### Table of density, minimum direct gap and mean nearest-neighbour distance for crystals that contain fluorine

Calculations with r2SCAN in the unnamed plane-wave code give the density, minimum direct gap and mean nearest-neighbour distance of the 9 crystals that contain fluorine shown in the table.

```
crystal      structure  density (g/cm³)  minimum direct gap (eV)  mean nearest-neighbour distance (Å)
ThK2F6           P-62m             4.95                      7.3                                 2.41
Li2SnF6          P-31m             4.28                      6.4                                 1.99
K2TiF6           P-3m1             3.08                      5.5                                 2.08
BaZnF4          Cmc2_1             5.21                      5.4                                 2.11
Ca2SF2           P-3m1             2.89                      4.1                                 2.43
Cd3Br2Cl2F2       Fmmm             3.92                      2.9                                 2.38
HfSF2           P4/mmm             5.00                      2.0                                 2.15
Sr2Cu2SeSF2       P4mm             5.37                      1.9                                 2.44
CaCdPF          P4/nmm             4.56                      1.6                                 2.53
```

- Crystals with a larger minimum direct gap tend to have a smaller mean nearest-neighbour distance.
- An exception: ThK2F6 has a larger minimum direct gap than BaZnF4 (7.3 eV and 5.4 eV), but the mean nearest-neighbour distance of ThK2F6, 2.41 Å, is larger than that of BaZnF4, 2.11 Å.
- Another counterexample follows from the values for Ca2SF2 and HfSF2. The minimum direct gap is 4.1 eV for Ca2SF2 and 2.0 eV for HfSF2, and the mean nearest-neighbour distance is 2.43 Å for Ca2SF2 and 2.15 Å for HfSF2, so Ca2SF2 has the larger minimum direct gap but its mean nearest-neighbour distance is larger.
- The mean nearest-neighbour distance ranges from 1.99 Å for Li2SnF6 to 2.53 Å for CaCdPF.